Crystals that contain tungsten and their formation energy and mean nearest-neighbour distance

I ran r2SCAN+D3(BJ) calculations in VASP 6.6.1 for 10 crystals that contain tungsten. The table gives their formation energy and mean nearest-neighbour distance. The mean atomic mass is simply taken from the composition.

| crystal | structure | formation energy (eV/atom) | mean atomic mass (u) | mean nearest-neighbour distance (Å) |
|---|---|---|---|---|
| W2Mo2Te3Se4S | Pm | −0.52 | 107.53 | 2.5432 |
| TiWTe2Se2 | P-6m2 | −0.57 | 107.47 | 2.6501 |
| W2Se3S | Pmn2_1 | −0.70 | 106.11 | 2.4671 |
| W3MoTe2Se3S3 | Pm | −0.61 | 102.98 | 2.4885 |
| NbW2MoSe8 | Pmm2 | −0.74 | 99.03 | 2.5348 |
| WMo3Se8 | Pm | −0.61 | 91.95 | 2.5361 |
| TiWSe4 | Pmma | −0.82 | 91.27 | 2.5325 |
| NbWSe3S | P3m1 | −0.87 | 90.95 | 2.5196 |
| TaWMo2S8 | Imm2 | −1.08 | 67.76 | 2.4110 |
| WMo3S8 | Pmm2 | −1.04 | 60.68 | 2.4001 |

Crystals with a higher formation energy mostly have a higher mean atomic mass as well. It is a tendency, not a strict rule. Compare WMo3Se8 with W2Se3S. WMo3Se8 has the higher formation energy of the two, −0.61 eV/atom against −0.70 eV/atom. Its mean atomic mass is still lower, 91.95 u against 106.11 u.

The 3 crystals that contain tellurium have a mean formation energy of −0.57 eV/atom. The others average −0.84 eV/atom. For formation energy, W2Mo2Te3Se4S is at the top with −0.52 eV/atom. TaWMo2S8 is at the bottom with −1.08 eV/atom.